Crystals that contain cobalt: calculated volume per atom and density

For 12 crystals that contain cobalt, the volume per atom and density were calculated with PBEsol using VASP 6.6.1, and the results are collected in the table. Unlike the other columns, the mean atomic mass did not come from the calculations. It followed directly from the formula.

```
crystal       structure  volume per atom (Å³)  density (g/cm³)  mean atomic mass (u)
Mg5CoO6            P3m1                 11.73              3.3                    23
Co2PtIr           I-4m2                 12.51             16.8                   126
Fe6CoPt          P4/mmm                 11.78             10.4                    74
CoP2O6         P4_2/mnm                  8.12              4.9                    24
CoNi3Si2Ge2        Pmm2                 11.94              7.6                    55
ZrCo3        Cu3Au type                 12.50              8.9                    67
Fe2CoPd5         P4/mmm                 13.46             10.8                    88
TiAl3CoW           Amm2                 14.13              7.3                    62
LiInCo2O4          C2/m                  9.77              6.4                    38
MnFeCo3Pd3         P4mm                 12.49             10.1                    76
Co2Cu3AgSb2         R3m                 15.04              9.1                    82
SrCoSeO            Cmcm                 17.51              5.7                    60
```

The highest density in the table was found for Co2PtIr (16.8 g/cm³), the lowest density for Mg5CoO6 (3.3 g/cm³). Crystals with a higher density mostly had a higher mean atomic mass as well.

The tendency did not hold for Fe6CoPt and Co2Cu3AgSb2. Although the density of Fe6CoPt was higher (10.4 g/cm³, compared with 9.1 g/cm³), its mean atomic mass came out lower (74 u, compared with 82 u). The volume per atom explained the result: 15.04 Å³ for Co2Cu3AgSb2 against 11.78 Å³ for Fe6CoPt. This difference more than made up for the heavier atoms of Co2Cu3AgSb2, so Co2Cu3AgSb2 was the less dense crystal. Splitting the table gave a mean density of 5.1 g/cm³ for the 4 crystals that contain oxygen and of 10.1 g/cm³ for the rest.